**Worked example: the electron affinity, ionisation energy and minimum direct gap of films with (0001) faces**

The table below lists the electron affinity, ionisation energy and minimum direct gap of 8 films with (0001) faces. All values were calculated with PBE in Quantum ESPRESSO 7.5. The crystal structures used here had previously been relaxed with PBEsol.

| crystal | crystal structure | film | electron affinity (eV) | ionisation energy (eV) | minimum direct gap (eV) |
|---|---|---|---|---|---|
| Sc2Al8O15(0001) | – | 11 Å, Sc at the surface | 1.14 | 2.965 | 1.9 |
| Y2Al8O15(0001) | – | 11 Å, Y at the surface | 1.18 | 1.715 | 0.6 |
| Al2O3(0001) | R-3c | 10.8 Å | 1.69 | 6.531 | 4.8 |
| Si2SeO3(0001) | – | 7 Å, Se at the surface | 4.02 | 6.431 | 2.4 |
| GeO2(0001) | P3_221 | 9.5 Å | 4.87 | 8.210 | 3.4 |
| Te(0001) | P3_221 | 11.9 Å | 4.97 | 5.193 | 0.5 |
| In2O3(0001) | R-3c | 12.1 Å | 4.99 | 6.313 | 1.3 |
| SnO2(0001) | P3_121 | 8.3 Å | 5.49 | 7.361 | 1.9 |

Broadly speaking, the ionisation energy increases with the minimum direct gap in this set, so that a larger minimum direct gap generally means a higher ionisation energy. The trend does not hold for Sc2Al8O15(0001) and In2O3(0001). Although the minimum direct gap of Sc2Al8O15(0001) is larger (1.9 eV compared with 1.3 eV), its ionisation energy of 2.965 eV is lower than the 6.313 eV of In2O3(0001).